This table collects calculated minimum optical phonon frequency and density for 17 crystals that contain indium. The calculations were carried out in UPET 0.3.1 with PET-OMAD-S. Unlike the other columns, the mean atomic mass comes straight from the formula rather than from the calculations.

```
crystal	structure	min. optical phonon at Γ (cm⁻¹)	density (g/cm³)	mean atomic mass (u)
LaIn3	Cu3Au type	72.4	7.72	120.84
In3Ag12Au	Pmmm	34.4	10.92	114.74
In5Sb4As	P4/mmm	-26.0	7.46	113.61
In3SbAs2	P3m1	31.6	5.62	102.68
InBi2N3	I4/mmm	-192.6	10.19	95.80
AlIn3Sb2As2	Pm	41.2	5.31	95.60
AlIn2Sb2P	P3m1	37.3	4.98	88.52
ZnIn4As4S	R3m	30.1	5.34	85.64
In4Cu2AsPSe4	C222	45.8	5.59	84.01
In2SbP3	P-6m2	58.5	5.82	74.05
In2CuAsS2	I-4m2	40.2	5.18	72.04
AlInBAs3	Imm2	54.7	4.95	62.90
InNi3N	Pm-3m	126.5	9.08	60.98
Li4In2CdPd	R3m	52.6	5.81	59.53
Ga3In2Sb3N8	Pm	60.4	6.40	57.26
Mg2GaIn3O8	R-3m	82.7	5.72	42.20
ScAl2InN4	P2/m	150.4	5.57	33.72
```

The minimum optical phonon frequency is highest for ScAl2InN4, at 150.4 cm⁻¹, and lowest for InBi2N3, at -192.6 cm⁻¹. In most cases a higher minimum optical phonon frequency goes with a lower mean atomic mass. LaIn3 goes against this. Its minimum optical phonon frequency is higher than that of ZnIn4As4S (72.4 cm⁻¹ against 30.1 cm⁻¹), yet its mean atomic mass is higher (120.84 u against 85.64 u). Negative values in this table should be read as imaginary phonon frequencies. Where one appears, the structure is not stable in the form considered. Calculations of this kind do not show whether all of these crystals can actually be made, and some of them exist only on paper.